Each row of the table is one of 6 crystals that contain hydrogen, with its electronic permittivity, Grüneisen parameter and linear thermal expansion coefficient at 300 K as obtained from PBEsol calculations in VASP 6.6.1.

```
crystal        structure  electronic relative permittivity  Grüneisen parameter at 300 K  linear thermal expansion at 300 K (×10⁻⁶/K)
Sr4H4BrCl3          I4mm                             3.810                           1.6                                        20.61
K4H3Cl             Pm-3m                             2.692                           1.4                                        39.03
BaSr2Al3Ge3H3         R3                            14.604                           1.2                                        13.48
InHO2             Pmn2_1                             4.275                           1.1                                         6.86
SrH2            fluorite                             3.825                           1.0                                        12.46
BaH2            fluorite                             3.999                           0.8                                        10.88
```

As a general tendency, the electronic permittivity and the linear thermal expansion coefficient at 300 K move in opposite directions: crystals whose electronic permittivity is higher usually have a smaller linear thermal expansion coefficient at 300 K. BaH2 and BaSr2Al3Ge3H3 are one counterexample. The electronic permittivity of BaSr2Al3Ge3H3 (14.604) is higher than that of BaH2 (3.999), but the linear thermal expansion coefficient at 300 K of BaSr2Al3Ge3H3 (13.48 ×10⁻⁶/K) is larger than that of BaH2 (10.88 ×10⁻⁶/K). The two ends of the electronic permittivity column are BaSr2Al3Ge3H3, whose value of 14.604 is the highest, and K4H3Cl, whose value of 2.692 is the lowest.